We calculated the band gaps of 9 crystals that contain rubidium with r2SCANh, using VASP 6.6.1, and the results are collected in the table. The crystal structures were relaxed beforehand with PBE. The mean atomic mass in the table is taken from the formula rather than from the calculations.

| crystal | structure | band gap (eV) | mean atomic mass (u) |
|---|---|---|---|
| Rb5ICl4 | P4/mmm | 5.028 | 70 |
| RbCaYTe3 | Cmcm | 2.301 | 100 |
| CsRbCa2Y2Te6 | Amm2 | 2.341 | 103 |
| CsRbCa2Y2Te6 | C2/m | 2.282 | 103 |
| Rb2SrPbBr6 | P2_1/c | 3.574 | 95 |
| RbNaTiF6 | F-43m | 6.381 | 30 |
| Rb2SrSnBr6 | P2_1/c | 2.475 | 86 |
| Rb2SrCaBr6 | P2_1/c | 5.812 | 78 |
| Rb2BaSrBr6 | P2_1/c | 5.673 | 88 |

On the whole, crystals with a larger band gap have a lower mean atomic mass, though there are exceptions. The tendency does not always hold. For CsRbCa2Y2Te6 (Amm2) the band gap is 2.341 eV, for RbCaYTe3 it is 2.301 eV. The mean atomic mass of CsRbCa2Y2Te6 (Amm2) is 103 u, which is higher than the 100 u of RbCaYTe3. Averaged over the 3 crystals that contain tellurium, the band gap comes to 2.308 eV. For the remaining crystals the mean is 4.824 eV. No crystal in the table exceeds RbNaTiF6 in band gap, which reaches 6.381 eV there, and none falls below CsRbCa2Y2Te6 (C2/m), at 2.282 eV.